A look at crystals of space group P3m1 through their volume per atom and density

None of the numbers in this table were measured. They are the volume per atom and density of 12 crystals of space group P3m1, computed with SevenNet-0 in SevenNet. The mean atomic mass was not computed in the calculations but derived from the formula.

| crystal | mean atomic mass (u) | volume per atom (Å³) | density (g/cm³) |
|---|---|---|---|
| GaIn2Sb3 | 110.77 | 34.38 | 5.351 |
| GaSb2As3 | 89.67 | 30.48 | 4.884 |
| Cu5AuI6 | 106.34 | 28.75 | 6.143 |
| Na3Li3Bi2 | 63.47 | 26.16 | 4.029 |
| ZnCdSeS | 72.21 | 24.87 | 4.822 |
| Al3As2P | 43.63 | 22.56 | 3.211 |
| BaGeCO | 59.49 | 17.69 | 5.583 |
| Ta3Re7 | 184.63 | 16.08 | 19.065 |
| In3BN4 | 51.41 | 13.71 | 6.227 |
| NbMoSiC | 57.24 | 13.56 | 7.009 |
| Ga2InN3 | 49.38 | 13.13 | 6.244 |
| Mg4Zn3NiO8 | 30.00 | 12.24 | 4.072 |

The volume per atom and the mean atomic mass are broadly linked, in that crystals with a larger volume per atom mostly show a higher mean atomic mass. Compare Na3Li3Bi2 and Ta3Re7: the volume per atom is larger for Na3Li3Bi2 (26.16 Å³, against 16.08 Å³), while the mean atomic mass is lower (63.47 u, against 184.63 u). The volume per atom ranges from 12.24 Å³ for Mg4Zn3NiO8 up to 34.38 Å³ for GaIn2Sb3.

These results say nothing about whether each crystal can be made in practice, and some of the crystals exist only as calculated structures.